## On the elastic constant C12, minimum optical phonon frequency and maximum zone-centre phonon frequency without LO shift of crystals that contain manganese

The table below lists the elastic constant C12, minimum optical phonon frequency and maximum zone-centre phonon frequency without LO shift of 19 crystals that contain manganese, as they were calculated with MACE-MPA-0 in MACE.

\begin{tabular}{lrrrr}
\hline
crystal & structure & C12 (GPa) & min. optical phonon at Γ (cm⁻¹) & max. phonon at Γ, no LO shift (cm⁻¹) \\
\hline
MnAgPtSn & F-43m & 126 & 81.1 & 151.6 \\
MnNiPtGe & F-43m & 170 & 99.8 & 200.9 \\
Mn2Au3Ir3 & P-4m2 & 151 & 71.8 & 209.4 \\
MnCo2Ni2Pt3 & P4mm & 85 & 54.4 & 223.1 \\
TaNbMnMo3 & R3m & 165 & 101.3 & 225.6 \\
Mn2Ni3Ag3 & P-4m2 & 117 & 89.2 & 226.6 \\
MnFeCo9Pt & P3m1 & 112 & 80.8 & 231.8 \\
Mg7Mn & Fm-3m & 38 & 104.2 & 252.7 \\
Mn2Fe3CoNi4 & P4mm & 15 & 66.8 & 253.3 \\
Ta2MnFe & P4/mmm & 164 & 97.4 & 255.2 \\
MnFeCo3Ni3 & R-3m & 123 & 106.8 & 280.5 \\
MnZnAl9Mo & P-6m2 & 80 & -80.2 & 302.1 \\
Ti2MnAl2FeCu2 & P-4m2 & 51 & 103.3 & 302.1 \\
TaMnP2 & P-3m1 & 105 & 145.5 & 306.8 \\
TiMn3O6 & R3 & 138 & 132.8 & 592.9 \\
Mn3Ga2Fe3C2 & P-4m2 & 72 & 98.2 & 630.3 \\
Mn8CN & Fm-3m & 55 & 46.0 & 666.8 \\
Ti2MnPbO6 & P4/mmm & 144 & -196.7 & 749.1 \\
MnAl2B6 & R-3m & 209 & 112.3 & 775.4 \\
\hline
\end{tabular}

Among the crystals of the table, MnAl2B6 had the highest elastic constant C12, at 209 GPa, and Mn2Fe3CoNi4 the lowest, at 15 GPa. The elastic constant C12 and the minimum optical phonon frequency did not show any clear connection here.

The phonon frequencies were listed with imaginary modes given as negative numbers. Any such mode meant that the structure, as built, was not stable.